The table lists the longitudinal speed of sound, elastic constant C12 and shear modulus of 16 crystals of space group P3m1. All values were calculated with SevenNet-l3i5 in SevenNet.

| crystal | longitudinal speed of sound (km/s) | C12 (GPa) | shear modulus (GPa) |
|---|---|---|---|
| Ti2NbCN2 | 8.8 | 202.36 | 141.4 |
| NbMo3CN3 | 7.6 | 272.85 | 117.4 |
| NbMoN2 | 7.5 | 257.42 | 116.7 |
| TaNbSi3C5 | 7.0 | 127.69 | 71.0 |
| NbGeC2 | 6.7 | 118.14 | 67.2 |
| Al7Co4Ni3 | 6.0 | 114.24 | 41.8 |
| ZrHfTaN3 | 5.7 | 217.28 | 91.2 |
| Al5Ni2Cu2Pt | 5.3 | 107.73 | 36.9 |
| Co3Ni2Pd5 | 5.1 | 158.07 | 61.1 |
| GaB2As3 | 5.0 | 38.19 | 40.8 |
| AlInSbP | 4.4 | 30.48 | 24.3 |
| Zn3TeSeS | 4.0 | 42.91 | 18.2 |
| Be2Hg2SeS3 | 3.9 | 42.25 | 21.2 |
| Cd6TeS5 | 3.8 | 42.08 | 14.7 |
| Tl2CO | 3.3 | 58.79 | 25.2 |
| CoHgAsBr | 2.3 | 21.85 | 7.2 |

Ti2NbCN2 has the highest longitudinal speed of sound, 8.8 km/s. CoHgAsBr has the lowest longitudinal speed of sound, 2.3 km/s. Shear modulus and longitudinal speed of sound mostly rise together. A higher shear modulus usually comes with a higher longitudinal speed of sound. Compare Tl2CO with Zn3TeSeS. The shear modulus of Tl2CO is higher, at 25.2 GPa against 18.2 GPa. But its longitudinal speed of sound is lower, at 3.3 km/s against 4.0 km/s. For the 5 crystals that contain niobium, the longitudinal speed of sound averages 7.5 km/s. The remaining crystals average 4.4 km/s.